## Ionisation energy and band gap of films with (110) faces

For 8 films with (110) faces, ionisation energy and band gap were calculated with LDA in VASP, and the table gives the results. Relaxation of the structures was done earlier, with HSE06.

| crystal | crystal structure | film | ionisation energy (eV) | band gap (eV) |
|---|---|---|---|---|
| HfO2(110) | P2_1/c | 10.8 Å | 6.24 | 3.83 |
| CdZnS2(110) | I-42d | 7.9 Å | 6.23 | 1.83 |
| Sr2MgSb2(110) | Cmc2_1 | 9.2 Å | 3.35 | 0.73 |
| Ca2Ge3O8(110) | C2/m | 15.4 Å | 7.08 | 3.10 |
| ZnMoO4(110) | P2/c | 7.2 Å | 8.23 | 2.67 |
| Mg3BN3(110) | P4/mmm | 4.4 Å | 4.50 | 0.99 |
| Ba2Sn3O8(110) | C2/m | 5.7 Å | 5.15 | 2.02 |
| CuBSe2(110) | I-42d | 5.6 Å | 5.55 | 0.99 |

Of all entries, ZnMoO4(110) has the highest ionisation energy (8.23 eV) and Sr2MgSb2(110) the lowest (3.35 eV). Where the ionisation energy is higher, the band gap is mostly larger too. An exception is ZnMoO4(110). Its ionisation energy, 8.23 eV, is higher than that of HfO2(110), 6.24 eV, but its band gap, 2.67 eV, is smaller than the 3.83 eV of HfO2(110).